# Films with (11-20) faces: minimum direct gap, ionisation energy and electron affinity

For 9 films with (11-20) faces, the following table gives the minimum direct gap, ionisation energy and electron affinity as calculated with LDA in SIESTA 5.4.2. The atomic positions and cell shapes were relaxed in advance, using HSE06.

| crystal | crystal structure | film | minimum direct gap (eV) | ionisation energy (eV) | electron affinity (eV) |
|---|---|---|---|---|---|
| CuScO2(11-20) | R-3m | 8.0 Å | 2.3 | 4.59 | 2.3 |
| Zn2Cd2SeS3(11-20) | R3m | 10.0 Å | 1.8 | 5.94 | 4.2 |
| ZnHgS2(11-20) | R3m | 7.9 Å | 1.6 | 6.07 | 4.5 |
| MgSnPbSe3(11-20) | P3m1 | 8.3 Å | 1.6 | 4.88 | 3.6 |
| ZnInAsSe(11-20) | R3m | 8.3 Å | 1.3 | 5.45 | 4.1 |
| BaMg2As2(11-20) | P-3m1 | 11.2 Å | 1.1 | 3.84 | 2.9 |
| ZnInAsTe(11-20) | R3m | 8.6 Å | 1.1 | 5.21 | 4.1 |
| RbGaSbH(11-20) | P3m1 | 6.5 Å | 1.0 | 3.67 | 2.7 |
| Mg3N2(11-20) | R-3c | 5.4 Å | 0.4 | 2.69 | 2.3 |

The ionisation energy ranges from 2.69 eV for Mg3N2(11-20) up to 6.07 eV for ZnHgS2(11-20). The ionisation energy and the electron affinity mostly go up together in this table: a higher ionisation energy usually comes with a larger electron affinity. Not every crystal fits, though. CuScO2(11-20) has a higher ionisation energy than RbGaSbH(11-20) (4.59 eV against 3.67 eV), yet a smaller electron affinity (2.3 eV against 2.7 eV). Taking the 4 crystals that contain zinc on their own, their ionisation energy averages 5.67 eV. For the remaining crystals the mean is 3.93 eV.